## Calculated density of states near the Fermi level and work function for films with (11-20) faces

We calculated density of states near the Fermi level and work function for 14 films with (11-20) faces with LDA, running VASP 6.6.1. The values follow. Before these calculations, all structures had been relaxed with PBE.

| crystal | crystal structure | film | DOS within 0.2 eV of the Fermi level (states/eV per atom) | work function (eV) |
|---|---|---|---|---|
| MnNiGe(11-20) | P6_3/mmc | 8.2 Å | 0.84 | 4.99 |
| MoP(11-20) | WC type | 11.3 Å | 0.76 | 4.86 |
| CoNiAs2(11-20) | P-3m1 | 7.2 Å | 0.64 | 5.22 |
| W3Mo2N5(11-20) | – | 7 Å, Mo at the surface | 0.57 | 4.58 |
| MoSiC2(11-20) | P6_3mc | 7.8 Å | 0.52 | 4.90 |
| WN(11-20) | WC type | 10.0 Å | 0.51 | 4.79 |
| Ta2W3N5(11-20) | – | 7 Å, Ta at the surface | 0.49 | 4.67 |
| NbN(11-20) | WC type | 10.3 Å | 0.48 | 4.33 |
| TaWN2(11-20) | P3m1 | 9.2 Å | 0.45 | 4.09 |
| TaN(11-20) | – | 10 Å, Ta at the surface | 0.45 | 4.66 |
| AlCu(11-20) | R-3m | 5.6 Å | 0.41 | 4.24 |
| WSiC2(11-20) | P3m1 | 9.3 Å | 0.35 | 4.85 |
| Bi(11-20) | R-3m | 4.6 Å | 0.35 | 4.32 |
| Mg2Sn2As3(11-20) | R3m | 6.1 Å | 0.27 | 4.51 |

Density of states near the Fermi level ranges from 0.27 states/eV per atom for Mg2Sn2As3(11-20) to 0.84 states/eV per atom for MnNiGe(11-20). A larger work function tends to go with a higher density of states near the Fermi level, though not without exceptions.

WSiC2(11-20) and NbN(11-20) go against this tendency. The work function of WSiC2(11-20) is 4.85 eV and that of NbN(11-20) is 4.33 eV, but the density of states near the Fermi level of WSiC2(11-20), 0.35 states/eV per atom, is lower than that of NbN(11-20), 0.48 states/eV per atom. Mg2Sn2As3(11-20) and TaWN2(11-20) are also an exception: Mg2Sn2As3(11-20) has the larger work function (4.51 eV against 4.09 eV), yet its density of states near the Fermi level is lower (0.27 states/eV per atom against 0.45 states/eV per atom). The 3 crystals that contain molybdenum have a mean density of states near the Fermi level of 0.62 states/eV per atom, the others one of 0.48 states/eV per atom. The work function hardly separates MoP(11-20) (4.86 eV) from MoSiC2(11-20) (4.90 eV). Their densities of states near the Fermi level, 0.76 states/eV per atom and 0.52 states/eV per atom, are clearly apart.